## Crystals that contain fluorine: calculated band gap and maximum atomic spin moment

The values in the table were obtained from r2SCAN calculations in GPAW 26.7.0 and cover the band gap and maximum atomic spin moment of 19 crystals that contain fluorine. Structural relaxation had been carried out earlier with PBEsol, and the relaxed structures were used as given.

```
crystal           structure  band gap (eV)  max. spin moment of an atom (μB)
CsNaMnF6              F-43m            3.7                             2.777
K2MnF4               I4/mmm            2.9                             4.470
Li2MnF6            P4_2/mnm            3.5                             2.768
Cs2MnF6               Fm-3m            3.7                             2.773
FeF2                 rutile            1.2                             3.585
CdMoF6                  R-3            0.6                             1.694
KNiF3      cubic perovskite            3.2                             1.727
Cs2MnHF5               I4mm            3.7                             2.884
CsKMnF6               F-43m            3.7                             2.777
KCrF3      cubic perovskite            0.0                             3.578
Rb2KVF6               Fm-3m            0.0                             1.834
CoCuF8                   C2            0.2                             2.642
MnF2                 rutile            1.5                             4.534
Li2MnF6                Cmmm            1.5                             2.721
NaMnF4                 Cmmm            0.8                             3.685
AlNiF5                 Immm            2.9                             1.800
Cs2MnH3F3              Fmm2            2.2                             2.866
K2IrF6                P-3m1            0.3                             0.749
Cs2MnH5F               I4mm            2.9                             2.988
```

MnF2 gave the largest maximum atomic spin moment of all the crystals listed (4.534 μB), and K2IrF6 gave the smallest maximum atomic spin moment (0.749 μB). No clear connection between the maximum atomic spin moment and the band gap was found in this set. A nearly equal maximum atomic spin moment did not mean a similar band gap: Cs2MnF6 (2.773 μB) and Li2MnF6 (Cmmm) (2.721 μB) gave a band gap of 3.7 eV and 1.5 eV, respectively.